**A look at formation energy and volume per atom in crystals that contain silicon**

Using VASP and LDA, we calculated the formation energy and volume per atom for 13 crystals that contain silicon, and the table shows the results.

| crystal | structure | formation energy (eV/atom) | volume per atom (Å³) |
|---|---|---|---|
| Hf3SiO8 | Immm | -3.64 | 10.94 |
| TiSi3O8 | C2 | -3.15 | 16.78 |
| ZnSiN2 | Pna2_1 | -1.12 | 10.05 |
| CoNi2Si6 | Cmcm | -0.55 | 12.52 |
| CoNi2IrSi8 | C2/m | -0.54 | 13.24 |
| NiPdSiGe | Pmc2_1 | -0.51 | 13.57 |
| TiTaSi2 | Pmm2 | -0.46 | 14.80 |
| CoPtRu2Si8 | P2/m | -0.45 | 14.32 |
| MgSiP2 | Pna2_1 | -0.43 | 20.49 |
| NiPt2IrSi2 | R-3m | -0.15 | 14.56 |
| Si3Ge4Sn | Amm2 | 0.06 | 22.72 |
| Si3GeSn4 | Pmm2 | 0.12 | 26.92 |
| Si2GeSnC2 | P3m1 | 0.39 | 15.09 |

No crystal in the table exceeds the volume per atom of Si3GeSn4, at 26.92 Å³, and none falls below that of ZnSiN2, at 10.05 Å³. Crystals with a higher formation energy tend to have a larger volume per atom as well, though not in every case. The trend does not hold for NiPdSiGe and TiSi3O8. With -0.51 eV/atom against -3.15 eV/atom, NiPdSiGe is the one whose formation energy is higher, but its volume per atom is smaller (13.57 Å³ against 16.78 Å³). The 3 crystals that contain tin have a mean volume per atom of 21.58 Å³, compared with 14.13 Å³ for the rest. Calculations like these cannot tell us whether all of these crystals can actually be made, and some of them exist only on paper.